The effective hole mass and bulk modulus in this table come from PBEsol calculations in the unnamed plane-wave code and cover 8 crystals of space group R3m that contain selenium.

| crystal | hole mass (mₑ) | bulk modulus (GPa) |
|---|---|---|
| Tl3SbSe3 | 0.30 | 23 |
| TaCu3SeS3 | 0.68 | 44 |
| ZnAl4As4Se | 0.28 | 70 |
| Zn2Cd2SeS3 | 0.29 | 65 |
| Zn4CdSe2S3 | 0.34 | 68 |
| MgBe3SeS3 | 0.54 | 78 |
| Zn4TeSe3 | 0.22 | 60 |
| Mg2Zn3TeSe4 | 0.40 | 53 |

I looked for a link between effective hole mass and bulk modulus here and did not find a clear one. Averaged over the 5 crystals that contain zinc, the effective hole mass is 0.31 mₑ, against 0.51 mₑ for the rest. The largest effective hole mass in the table belongs to TaCu3SeS3 (0.68 mₑ), the smallest to Zn4TeSe3 (0.22 mₑ).